All entries are calculated values: the maximum atomic spin moment and density of states near the Fermi level of 10 point defects in crystals that contain manganese, computed with HSE06 using the unnamed plane-wave code. The crystal structures used here had previously been relaxed with r2SCAN.

\begin{tabular}{lrrrr}
\hline
crystal & crystal structure & defect & max. spin moment of an atom (μB) & DOS within 0.4 eV of the Fermi level (states/eV per atom) \\
\hline
MnNi3 & Cu3Au type & Mo-doped, cell of 32 atoms & 3.95 & 0.238 \\
ScMnAsO & P4/nmm & Mn vacancy, cell of 31 atoms & 4.24 & 0.178 \\
MnInCu4 & P6\_3mc & In-on-Cu antisite (site 2 of 2), cell of 36 atoms & 4.52 & 0.181 \\
Mn3Al10 & P6\_3/mmc & middle pair of Ga dopants, cell of 26 atoms & 3.00 & 0.323 \\
Mn2ZnO6 & P-31m & Mn vacancy, cell of 26 atoms & 2.66 & 0.108 \\
MnPt3 & Cu3Au type & Al-doped, cell of 32 atoms & 4.35 & 0.508 \\
Mn5Si3 & P6\_3/mcm & Ga-doped, cell of 32 atoms & 3.65 & 0.318 \\
MnPt5P & P4/mmm & Ag-doped, cell of 28 atoms & 4.47 & 0.267 \\
MnCo2Si & Heusler & As-doped, cell of 32 atoms & 3.51 & 0.247 \\
MnPt7 & Fm-3m & Mn vacancy, cell of 31 atoms & 4.50 & 0.664 \\
\hline
\end{tabular}

Among these crystals, the In-on-Cu antisite in MnInCu4 has the largest maximum atomic spin moment (4.52 μB) and the Mn vacancy in Mn2ZnO6 the smallest maximum atomic spin moment (2.66 μB). Density of states near the Fermi level and maximum atomic spin moment do not appear to be related in any clear way here. For the crystals that contain platinum, 3 in number, the maximum atomic spin moment averages 4.44 μB. The others average 3.65 μB.